We consider here 14 films with (11-20) faces, whose density of states near the Fermi level and work function were computed with PBE in Quantum ESPRESSO and are listed in the table that follows. All structures had been relaxed beforehand at the PBEsol level.

| crystal | crystal structure | film | DOS within 0.2 eV of the Fermi level (states/eV per atom) | work function (eV) |
|---|---|---|---|---|
| CaMgSi(11-20) | P-6m2 | 11.4 Å | 0.559 | 3.786 |
| MoP(11-20) | WC type | 4.8 Å | 0.397 | 4.682 |
| PtTeSe(11-20) | P3m1 | 9.8 Å | 0.293 | 4.690 |
| WN(11-20) | WC type | 10.0 Å | 0.465 | 4.439 |
| SrLa(11-20) | WC type | 9.6 Å | 1.823 | 2.605 |
| NiTeSe(11-20) | P3m1 | 5.6 Å | 0.733 | 4.864 |
| Lu2YMg3(11-20) | – | 10 Å, Y at the surface | 1.454 | 3.115 |
| FeNiAs2(11-20) | – | 7 Å, Fe at the surface | 0.760 | 4.861 |
| TiN(11-20) | – | 7 Å, Ti at the surface | 0.601 | 3.858 |
| TaN(11-20) | WC type | 8.8 Å | 0.506 | 4.448 |
| CrB2(11-20) | P6/mmm | 7.4 Å | 0.585 | 5.517 |
| PdTe2(11-20) | CdI2 type | 10.1 Å | 0.452 | 4.627 |
| AuPt(11-20) | WC type | 6.9 Å | 0.735 | 5.060 |
| HfN(11-20) | wurtzite | 5.2 Å | 0.449 | 3.072 |

The density of states near the Fermi level does not appear to follow the work function in any consistent way here.